This table collects PBEsol results for the density and mean nearest-neighbour distance of 14 crystals that contain selenium. I performed the calculations with Quantum ESPRESSO 7.5. Unlike the other columns, the mean atomic mass requires no calculation and is derived from the formula alone.

| crystal | structure | density (g/cm³) | mean atomic mass (u) | mean nearest-neighbour distance (Å) |
|---|---|---|---|---|
| CdPb3Te3Se | P4/mmm | 8.09 | 149 | 3.1174 |
| SnPb4Se5 | R-3m | 7.99 | 134 | 3.0254 |
| PbSe | zinc blende | 6.11 | 143 | 2.9346 |
| Pb2SeS | P-4m2 | 5.93 | 131 | 2.8556 |
| Hg5Se2S3 | R-3m | 9.80 | 126 | 2.7544 |
| BaTaSe2 | P-6m2 | 7.56 | 119 | 2.7431 |
| TaTl3Se4 | I-43m | 7.74 | 139 | 2.6945 |
| MnSe | rock salt | 5.98 | 67 | 2.6494 |
| Cd2Hg2TeSe2S | Pm | 6.73 | 118 | 2.6178 |
| MgZn2Te2Se | Imm2 | 4.93 | 82 | 2.5733 |
| CaZnCdSe3 | P3m1 | 4.50 | 76 | 2.5639 |
| TlNi2Se2 | I4/mmm | 8.39 | 96 | 2.5321 |
| ZrCdSeO2 | P4/mmm | 5.77 | 63 | 2.3341 |
| AlPSe4 | I-4 | 4.08 | 62 | 2.2577 |

I observe a tendency for the mean nearest-neighbour distance to increase along with the mean atomic mass, with some exceptions. Compare TlNi2Se2 and MnSe. The mean atomic mass of TlNi2Se2 is higher (96 u against 67 u), but its mean nearest-neighbour distance is smaller (2.5321 Å against 2.6494 Å), contrary to the tendency.

TaTl3Se4 and Pb2SeS form a further counterexample. Here TaTl3Se4 has the higher mean atomic mass, 139 u compared with 131 u for Pb2SeS, whereas its mean nearest-neighbour distance, 2.6945 Å, is smaller than the 2.8556 Å found for Pb2SeS. I find the largest mean nearest-neighbour distance for CdPb3Te3Se and the smallest for AlPSe4, at 3.1174 Å and 2.2577 Å respectively.

These calculations do not show whether all of these crystals can be made, and some of them exist only on paper.